## Crystals with the zinc-blende structure, calculated band gaps

Calculated values (G0W0@LDA, ABINIT) of the band gaps for 7 crystals with the zinc-blende structure follow. Relaxation of the structures was done first, with PBEsol. No calculation lies behind the mean atomic mass. The formula fixes it.

```
crystal,mean atomic mass (u),band gap (eV)
CsF,75.95,7.825
MgTe,75.95,3.589
SiSn,73.40,0.962
BeTe,68.31,2.755
GaN,41.87,3.048
AlN,20.49,4.860
BN,12.41,6.223
```

- Band gap ranges from 0.962 eV for SiSn to 7.825 eV for CsF.
- Sorting by band gap gives no recognisable order in mean atomic mass.
- In the series BN 6.223 eV, AlN 4.860 eV, GaN 3.048 eV, the band gap decreases at every step down the group.